The table below lists minimum optical phonon frequency, effective hole mass and density for 16 crystals that contain aluminium. These are calculated values, obtained with PBEsol using the unnamed plane-wave code. The mean atomic mass in the table is not a calculated result. It follows directly from the formula.

| crystal | structure | mean atomic mass (u) | min. optical phonon at Γ (cm⁻¹) | hole mass (mₑ) | density (g/cm³) |
|---|---|---|---|---|---|
| Sc3Al3Ga5BN12 | P31m | 31 | 87.40 | 0.78 | 4.6 |
| Al3P2N | Cmc2_1 | 26 | 116.98 | 0.57 | 2.7 |
| Al2Ga3N5 | R3m | 33 | 90.57 | 0.54 | 5.0 |
| Al2Ga2InN5 | Imm2 | 38 | 100.14 | 0.52 | 5.4 |
| AlGaP2Se8 | C2 | 66 | 38.83 | 0.46 | 4.4 |
| Sc3AlGaN5 | Cm | 30 | 100.08 | 0.46 | 4.9 |
| Al4SeC2S | I-4 | 30 | 157.40 | 0.43 | 3.2 |
| Sc3Al2N5 | Immm | 26 | 142.27 | 0.40 | 4.3 |
| LiAlTe2 | I-42d | 72 | 46.26 | 0.40 | 4.1 |
| Al6As5P | P3m1 | 47 | 44.22 | 0.31 | 3.5 |
| ZnAlPSe | R3m | 51 | 76.13 | 0.30 | 3.9 |
| AlB3P4 | P-43m | 23 | 208.70 | 0.29 | 2.8 |
| Al7Sb3As4 | R3m | 61 | 32.35 | 0.26 | 4.0 |
| Al7Sb2As4P | R3m | 55 | 33.72 | 0.25 | 3.7 |
| ZnAlSbTe | R3m | 85 | 43.79 | 0.18 | 5.0 |
| AlGa4InAs6 | Cm | 73 | 54.24 | 0.08 | 5.1 |

The minimum optical phonon frequency and the mean atomic mass broadly run in opposite directions here. A higher minimum optical phonon frequency usually means a lower mean atomic mass, though not in every case. AlGa4InAs6 goes against this. Its minimum optical phonon frequency is higher than that of Al7Sb2As4P (54.24 cm⁻¹ against 33.72 cm⁻¹), yet its mean atomic mass is higher (73 u against 55 u). Likewise, ZnAlSbTe has a higher minimum optical phonon frequency than Al7Sb3As4 (43.79 cm⁻¹ and 32.35 cm⁻¹), while the mean atomic mass of ZnAlSbTe, 85 u, is higher than the 61 u found for Al7Sb3As4. Looking at the minimum optical phonon frequency, the range runs from 32.35 cm⁻¹ for Al7Sb3As4 up to 208.70 cm⁻¹ for AlB3P4. With minimum optical phonon frequencies of 44.22 cm⁻¹ and 43.79 cm⁻¹, Al6As5P and ZnAlSbTe are very close in minimum optical phonon frequency. Their mean atomic masses, 47 u and 85 u, are not. The mean minimum optical phonon frequency is 36.62 cm⁻¹ for the 3 crystals that contain antimony and 97.17 cm⁻¹ for all the others.